**Mean nearest-neighbour distance and minimum direct gap of crystals of four elements from calculation**

Calculations with PBEsol+D3(BJ) in the unnamed code supply the mean nearest-neighbour distance and minimum direct gap of the 9 crystals of four elements gathered in the following table.

```
crystal    structure  mean nearest-neighbour distance (Å)  minimum direct gap (eV)
KLaZr2O6       I-42m                               2.1777                      3.8
Mg2SiSnO6         R3                               1.8717                      3.7
ScZnGaO4         R3m                               1.9511                      2.4
Ba2ZrTiO6     P4/mmm                               2.1593                      2.4
ZnAlGaO4         R3m                               1.9144                      2.0
InGaZnO4         R3m                               1.9721                      1.2
AlB3P2N2        Pmm2                               1.5991                      0.9
GaB3P2N2        Pmm2                               1.6025                      0.9
InB3P2N2        Pmm2                               1.6341                      0.4
```

As a rule, the minimum direct gap tends to be larger where the mean nearest-neighbour distance is larger. Against this tendency, InGaZnO4 has a larger mean nearest-neighbour distance than Mg2SiSnO6 (1.9721 Å against 1.8717 Å) but a smaller minimum direct gap (1.2 eV against 3.7 eV). Among the 3 crystals that contain boron, the mean minimum direct gap is 0.7 eV, compared with 2.6 eV for the remaining ones.